**How crystals that contain tungsten compare in maximum zone-centre phonon frequencies without LO shift**

Calculations with PET-MAD-S 1.6 in UPET supply the maximum zone-centre phonon frequencies without LO shift of 19 crystals that contain tungsten, which the following table sets side by side. The mean atomic mass is simple arithmetic on the formula, not an output of the calculations.

```
crystal    structure  mean atomic mass (u)  max. phonon at Γ, no LO shift (cm⁻¹)
Na6WSnO8          P2                 35.53                                 767.1
BaCdW2O8         I-4                 62.12                                 954.7
ReWS6         P4/mmm                 70.30                                 484.9
WO2         P4_2/mnm                 71.95                                 741.6
WO2           rutile                 71.95                                 744.6
W2Mo3N5        P-6m2                 72.56                                 516.3
V3WAs4         P-3m1                 79.54                                 344.7
VWGe4           C2/m                 87.55                                 280.8
RbWAs2F       P4/mmm                 87.63                                 251.2
Ta2NbW2C5       R-3m                 88.25                                 656.7
Ga2W2BC         Amm2                 88.32                                 655.5
Ta2W3CN4          Cm                 98.15                                 545.3
WSe3       ReO3 type                105.19                                 233.4
W4C3            Cmmm                110.20                                 755.6
Ti3W5          Im-3m                132.85                                 283.6
PtRu2W       Heusler                145.26                                 161.4
TaNbW2          Pmmm                160.38                                 216.3
TaW2Mo          Pmmm                161.15                                 223.4
AlW7            P2/m                164.23                                 325.1
```

Between PtRu2W, at 161.4 cm⁻¹, and BaCdW2O8, at 954.7 cm⁻¹, lie the maximum zone-centre phonon frequencies without LO shift of all the other crystals. Sort the crystals by maximum zone-centre phonon frequency without LO shift, and their mean atomic masses mostly run the other way.

Compare W4C3 with ReWS6. The maximum zone-centre phonon frequency without LO shift is higher for W4C3, 755.6 cm⁻¹ against 484.9 cm⁻¹, and still the mean atomic mass of W4C3 is higher: 110.20 u against 70.30 u. A further counterexample comes from Ga2W2BC and V3WAs4. Ga2W2BC carries the higher maximum zone-centre phonon frequency without LO shift (655.5 cm⁻¹ against 344.7 cm⁻¹), and still its mean atomic mass comes out higher, at 88.32 u compared with 79.54 u for V3WAs4. On average, the maximum zone-centre phonon frequency without LO shift comes to 802.0 cm⁻¹ for the 4 crystals that contain oxygen and to 395.6 cm⁻¹ for the rest. The maximum zone-centre phonon frequency without LO shift barely separates Na6WSnO8 (767.1 cm⁻¹) from W4C3 (755.6 cm⁻¹). The mean atomic mass does, with 35.53 u against 110.20 u.